A table of minimum optical phonon frequency, bulk modulus and mean nearest-neighbour distance for crystals of space group Pmm2

All values in the table are calculated results: the minimum optical phonon frequency, bulk modulus and mean nearest-neighbour distance of 9 crystals of space group Pmm2, obtained with PET-MAD-S 1.6 in UPET 0.3.1.

| crystal | min. optical phonon at Γ (cm⁻¹) | bulk modulus (GPa) | mean nearest-neighbour distance (Å) |
|---|---|---|---|
| ZnAg6Sn | 63.09 | 79.31 | 2.8672 |
| NbMo3C2N2 | 179.36 | 269.61 | 2.1910 |
| LaPt2SiGe | 49.02 | 121.37 | 2.6423 |
| Ga2In2AsN3 | 87.99 | 121.86 | 2.1144 |
| AlCuAg2 | 82.29 | 108.02 | 2.7051 |
| Pb5C3 | 15.58 | 57.15 | 2.4286 |
| In2CuAg5 | 64.39 | 82.27 | 2.8693 |
| Ta2SiC | 109.67 | 205.81 | 2.3535 |
| CuAg2Sn | 55.69 | 90.59 | 2.8375 |

Most of the time, the crystals whose bulk modulus is higher are the ones whose mean nearest-neighbour distance is smaller. This does not hold for CuAg2Sn and Pb5C3, though: the bulk modulus of CuAg2Sn is higher (90.59 GPa compared with 57.15 GPa), yet its mean nearest-neighbour distance is larger than that of Pb5C3 (2.8375 Å compared with 2.4286 Å). Looking at the mean nearest-neighbour distance, the two ends are In2CuAg5 (2.8693 Å) and Ga2In2AsN3 (2.1144 Å).